### Table of Debye temperature and Young's modulus for crystals that contain lithium

The table below lists the Debye temperature and Young's modulus of 15 crystals that contain lithium, all calculated with PET-MAD-S 1.6+D3(BJ) in UPET.

| crystal | structure | elastic Debye temperature (K) | Young's modulus (GPa) |
|---|---|---|---|
| Li5Br2Cl3 | R-3m | 360 | 56.04 |
| LiAsCl6 | R-3 | 261 | 34.06 |
| LiAgH2 | Pmn2_1 | 266 | 37.90 |
| Li2LuYF8 | I-4 | 385 | 92.99 |
| Li2BiSbO6 | R3 | 538 | 216.11 |
| LiSbS2 | P-3m1 | 324 | 70.79 |
| Li2InBiS4 | C2/m | 313 | 79.75 |
| Na3LiH4 | Pm-3m | 616 | 57.86 |
| LiWBiO6 | Imma | 458 | 171.36 |
| LiBiI4 | Imma | 122 | 20.66 |
| LiHgP | half-Heusler | 272 | 84.82 |
| Na2LiF3 | Immm | 538 | 91.61 |
| Li2Zn2AsP | P-4m2 | 456 | 125.58 |
| LiMoBiO6 | Imma | 488 | 160.67 |
| Li2LaBiS4 | C2/m | 263 | 58.91 |

On the whole, the Young's modulus rises with the Debye temperature. The trend does not hold for Na3LiH4 and Li2LuYF8. Although the Debye temperature of Na3LiH4 is higher (616 K versus 385 K), its Young's modulus (57.86 GPa) is lower than that of Li2LuYF8 (92.99 GPa).

Splitting the table, we find a mean Young's modulus of 182.71 GPa for the 3 crystals that contain oxygen and of 67.58 GPa for all others. The Young's modulus ranges from 20.66 GPa for LiBiI4 to 216.11 GPa for Li2BiSbO6.